Calculations with vdW-DF-cx in VASP 6.6.1 give the mean nearest-neighbour distance, degree of spin polarisation near the Fermi level, density and net spin moment per atom of 6 crystals that contain silicon. The table collects the results.

| crystal | mean nearest-neighbour distance (Å) | degree of spin polarisation (%) | density (g/cm³) | net moment per atom (μB) |
|---|---|---|---|---|
| Co2WSi (Heusler) | 2.4901 | 42.3 | 11.5 | 0.2 |
| CrCo2Si (Heusler) | 2.4154 | 96.4 | 7.6 | 1.0 |
| VCo2Si (Heusler) | 2.4297 | 3.3 | 7.4 | 0.6 |
| MnCoRuSi (F-43m) | 2.4842 | 98.2 | 8.5 | 1.0 |
| MnCo2Si (Heusler) | 2.4129 | 96.6 | 7.7 | 1.2 |
| V2CoNi2Si4 (P3m1) | 2.3318 | 49.0 | 5.4 | 0.2 |

Crystals with a larger mean nearest-neighbour distance tend to have a higher density as well. The rule is not strict. VCo2Si is an exception. Its mean nearest-neighbour distance is larger than that of MnCo2Si (2.4297 Å against 2.4129 Å). Yet its density, 7.4 g/cm³, is lower than that of MnCo2Si, 7.7 g/cm³. In mean nearest-neighbour distance, Co2WSi and MnCoRuSi are nearly alike, at 2.4901 Å and 2.4842 Å. In density they differ clearly, at 11.5 g/cm³ and 8.5 g/cm³. At the top of the range lies Co2WSi, with a mean nearest-neighbour distance of 2.4901 Å. At the bottom lies V2CoNi2Si4, with 2.3318 Å.